## Log entry: Young's modulus, band gap and maximum zone-centre phonon frequency without LO shift of crystals that contain strontium

I calculated the Young's modulus, band gap and maximum zone-centre phonon frequency without LO shift of 8 crystals that contain strontium with PBEsol in VASP, and the table below lists the results.

| crystal | structure | Young's modulus (GPa) | band gap (eV) | max. phonon at Γ, no LO shift (cm⁻¹) |
|---|---|---|---|---|
| Sr2HfTiO6 | Amm2 | 214.62 | 2.616 | 781.58 |
| SrCo2Si2 | I4/mmm | 163.45 | 0.000 | 399.61 |
| Sr2LiAuO4 | P4/mmm | 129.79 | 1.304 | 626.33 |
| SrO | NiAs type | 123.53 | 2.954 | 470.26 |
| SrCu2Ge2 | I4/mmm | 114.71 | 0.000 | 213.83 |
| Sr2CuAuO4 | C2/m | 90.48 | 1.096 | 620.91 |
| SrSb | P-62m | 51.11 | 0.000 | 138.77 |
| KSrIn3P4 | P-43m | 24.17 | 0.335 | 377.56 |

Of all rows, Sr2HfTiO6 shows the highest Young's modulus, at 214.62 GPa. The lowest Young's modulus belongs to KSrIn3P4, at 24.17 GPa. Where the maximum zone-centre phonon frequency without LO shift is higher, the Young's modulus is usually higher too. The rule is not strict. One exception is Sr2CuAuO4: its maximum zone-centre phonon frequency without LO shift is higher than that of SrCo2Si2 (620.91 cm⁻¹ against 399.61 cm⁻¹), yet its Young's modulus is lower (90.48 GPa against 163.45 GPa). Averaged over the 4 crystals that contain oxygen, the Young's modulus is 139.60 GPa. For the rest it is 88.36 GPa.